### Phosphorus vacancies: outward shift of the neighbours and maximum shift of a host atom

Below are the outward shift of the neighbours and maximum shift of a host atom of 12 phosphorus vacancies. The values come from PBE calculations done in VASP, not from measurement.

| crystal | crystal structure | defect | mean outward shift of neighbours (Å) | max. shift of a host atom (Å) |
|---|---|---|---|---|
| Ga4InP5 | Imm2 | P vacancy (next to 2 Ga and 2 In), cell of 29 atoms | -0.22 | 0.52 |
| Al2Ga4P3N3 | P3m1 | P vacancy (site 3 of 3), cell of 35 atoms | -0.17 | 0.34 |
| AlGa4As2P3 | Imm2 | P vacancy (next to 2 Al and 2 Ga), cell of 29 atoms | -0.16 | 0.42 |
| In3As2P | P3m1 | P vacancy, cell of 23 atoms | -0.16 | 0.64 |
| Al3As2P | P3m1 | P vacancy, cell of 23 atoms | -0.15 | 0.50 |
| MgCdPCl | I2_12_12_1 | P vacancy, cell of 31 atoms | -0.13 | 0.78 |
| GaIn2As2P | P3m1 | P vacancy, cell of 23 atoms | -0.09 | 0.22 |
| WP | WC type | P vacancy, cell of 35 atoms | -0.01 | 0.06 |
| ScRuP | P-62m | P vacancy (next to 3 Ru and 6 Sc), cell of 26 atoms | 0.00 | 0.19 |
| TaNbP2 | Imm2 | P vacancy (next to 4 Nb and 2 Ta), cell of 35 atoms | 0.01 | 0.05 |
| LaRu2P2 | I4/mmm | P vacancy, cell of 24 atoms | 0.05 | 0.08 |
| Ca3PCl3 | Pm-3m | P vacancy, cell of 27 atoms | 0.05 | 0.05 |

In most cases, the crystal with the larger outward shift of the neighbours has the smaller maximum shift of a host atom. Compare the P vacancy in MgCdPCl and the P vacancy in Al2Ga4P3N3: the P vacancy in MgCdPCl has a larger outward shift of the neighbours, -0.13 Å against -0.17 Å, and still its maximum shift of a host atom of 0.78 Å is larger than the 0.34 Å of the P vacancy in Al2Ga4P3N3. Splitting the table helps here: 4 crystals contain gallium, with a mean outward shift of the neighbours of -0.16 Å, while the other crystals average -0.04 Å.